# Calculated density of states near the Fermi level, mean nearest-neighbour distance, surface energy and work function of films that contain titanium

We calculate density of states near the Fermi level, mean nearest-neighbour distance, surface energy and work function for 7 films that contain titanium with PBE, using VASP, and list them below.

```json
[
  {"crystal": "TiC(110)", "crystal structure": "rock salt", "film": "9.2 Å", "DOS within 0.2 eV of the Fermi level (states/eV per atom)": 0.373, "mean nearest-neighbour distance (Å)": 2.08, "surface energy (J/m²)": 3.59, "work function (eV)": 3.8},
  {"crystal": "Ti2CN(110)", "crystal structure": "P4/mmm", "film": "4.3 Å", "DOS within 0.2 eV of the Fermi level (states/eV per atom)": 0.392, "mean nearest-neighbour distance (Å)": 2.08, "surface energy (J/m²)": 1.54, "work function (eV)": 3.1},
  {"crystal": "TiIrO4(010)", "crystal structure": "Cmmm", "film": "6.5 Å", "DOS within 0.2 eV of the Fermi level (states/eV per atom)": 0.651, "mean nearest-neighbour distance (Å)": 1.92, "surface energy (J/m²)": 0.76, "work function (eV)": 6.1},
  {"crystal": "TiCuGe(100)", "crystal structure": "Cmcm", "film": "7.5 Å", "DOS within 0.2 eV of the Fermi level (states/eV per atom)": 0.833, "mean nearest-neighbour distance (Å)": 2.50, "surface energy (J/m²)": 1.61, "work function (eV)": 4.1},
  {"crystal": "LaTiSi2(010)", "crystal structure": "Pmc2_1", "film": "18.9 Å", "DOS within 0.2 eV of the Fermi level (states/eV per atom)": 0.845, "mean nearest-neighbour distance (Å)": 2.61, "surface energy (J/m²)": 0.98, "work function (eV)": 2.7},
  {"crystal": "Ti2Sb(001)", "crystal structure": "I4/mmm", "film": "22.2 Å", "DOS within 0.2 eV of the Fermi level (states/eV per atom)": 0.931, "mean nearest-neighbour distance (Å)": 2.78, "surface energy (J/m²)": 0.90, "work function (eV)": 3.5},
  {"crystal": "TiPt(100)", "crystal structure": "Pmma", "film": "6.9 Å", "DOS within 0.2 eV of the Fermi level (states/eV per atom)": 1.248, "mean nearest-neighbour distance (Å)": 2.69, "surface energy (J/m²)": 1.82, "work function (eV)": 4.1}
]
```

Of all entries, TiIrO4(010) shows the smallest mean nearest-neighbour distance, 1.92 Å, and Ti2Sb(001) the largest mean nearest-neighbour distance, 2.78 Å. Sorting by density of states near the Fermi level roughly sorts by mean nearest-neighbour distance too: the higher the density of states near the Fermi level, the larger the mean nearest-neighbour distance, on the whole. Compare TiIrO4(010) with TiC(110): the density of states near the Fermi level of TiIrO4(010) is higher at 0.651 states/eV per atom (against 0.373 states/eV per atom), but its mean nearest-neighbour distance of 1.92 Å is smaller than the 2.08 Å of TiC(110).